### Calculated minimum direct gap and electron affinity of films with (100) faces

This page collects calculated minimum direct gap and electron affinity for 12 films with (100) faces. The calculations used PBEsol as implemented in Quantum ESPRESSO 7.5.

```
crystal           crystal structure                     film  minimum direct gap (eV)  electron affinity (eV)
In3AsPN(100)                   Imm2                    4.0 Å                     0.37                    4.35
InAlN2(100)                  Pmn2_1                    8.2 Å                     1.14                    4.31
Al5SbAs4(100)                 I-4m2                    4.1 Å                     1.38                    3.75
MgCd4Se4S(100)                 Imm2                    6.4 Å                     1.48                    4.10
Al2Ga3As2P3(100)               Imm2                    7.8 Å                     1.53                    4.26
Bi2SO2(100)                  I4/mmm                    3.8 Å                     1.66                    3.38
InHO2(100)                   Pmn2_1                    6.6 Å                     1.86                    4.96
GaAlP2(100)                  Pmn2_1                    3.8 Å                     2.14                    3.87
Ta2O5(100)                     Pmmn                    3.8 Å                     3.08                    3.79
Li2GeO3(100)                 Cmc2_1                    4.8 Å                     3.72                    2.38
Mg3H2Cl4(100)                I4/mmm                   14.6 Å                     3.95                    3.39
Al2O3(100)                        –  12 Å, Al at the surface                     4.50                    2.58
```

Across the table the electron affinity ranges from 2.38 eV for Li2GeO3(100) to 4.96 eV for InHO2(100). The minimum direct gap and the electron affinity tend to move in opposite directions: where the minimum direct gap is larger, the electron affinity is usually smaller. Compare InHO2(100) and Al5SbAs4(100): the minimum direct gap of InHO2(100) is larger (1.86 eV against 1.38 eV), while its electron affinity of 4.96 eV is larger than the 3.75 eV of Al5SbAs4(100). Ta2O5(100) and Bi2SO2(100) also go against the trend: Ta2O5(100) has the larger minimum direct gap (3.08 eV against 1.66 eV), yet its electron affinity is larger than that of Bi2SO2(100) (3.79 eV against 3.38 eV).